Computed data for crystals of two elements: band gap, formation energy and effective electron mass

The table lists the calculated band gap, formation energy and effective electron mass of 7 crystals of two elements, obtained with r2SCAN+D3(BJ) in VASP.

| crystal | structure | band gap (eV) | formation energy (eV/atom) | electron mass (mₑ) |
|---|---|---|---|---|
| MoS2 | P6_3/mmc | 1.0 | -1.0555 | 0.63 |
| NbBr5 | I4/m | 1.3 | -1.1299 | 1.04 |
| Bi2S3 | Pnnm | 0.9 | -0.4048 | 0.21 |
| InSe | P6_3/mmc | 0.9 | -0.6638 | 0.12 |
| P2S3 | P2_1/c | 2.5 | -0.2503 | 1.08 |
| C5F4 | P2_1/c | 3.2 | -0.8202 | 6.92 |
| ZnSe | zinc blende | 1.9 | -0.8277 | 0.13 |

Where the band gap is larger, the effective electron mass is mostly larger as well. Compared with MoS2, ZnSe has the larger band gap (1.9 eV against 1.0 eV), yet its effective electron mass is smaller, at 0.13 mₑ against 0.63 mₑ.